**Calculated densities of states near the Fermi level for crystals that contain beryllium**

For 11 crystals that contain beryllium, the densities of states near the Fermi level given below were obtained from PBE calculations performed in GPAW 26.7.0. The crystal structures had been relaxed beforehand with PBEsol. The column for mean atomic mass is derived from the formula and does not depend on the calculations.

```
crystal     structure  DOS within 0.2 eV of the Fermi level (states/eV per atom)  mean atomic mass (u)
BeTe4S            I-4                                                       0.20                 91.91
Ti3Be2Ga        P-3m1                                                       0.75                 38.56
BeAu            P2_13                                                       0.22                102.99
BeGeTeC    I2_12_12_1                                                       0.14                 55.31
ScBe5          P6/mmm                                                       0.25                 15.00
BeAuSb         P6_3mc                                                       0.13                109.25
BePd        CsCl type                                                       0.41                 57.72
HfBe5          P6/mmm                                                       0.22                 37.26
Be4GaRe         F-43m                                                       0.54                 48.66
BeAgSb         P6_3mc                                                       0.10                 79.55
ZnBe3TeO3          Pm                                                       0.08                 33.50
```

With 0.75 states/eV per atom, Ti3Be2Ga shows the highest density of states near the Fermi level of the crystals listed, whereas ZnBe3TeO3 shows the lowest density of states near the Fermi level, 0.08 states/eV per atom. In this set, density of states near the Fermi level and mean atomic mass do not appear to be related in any clear way.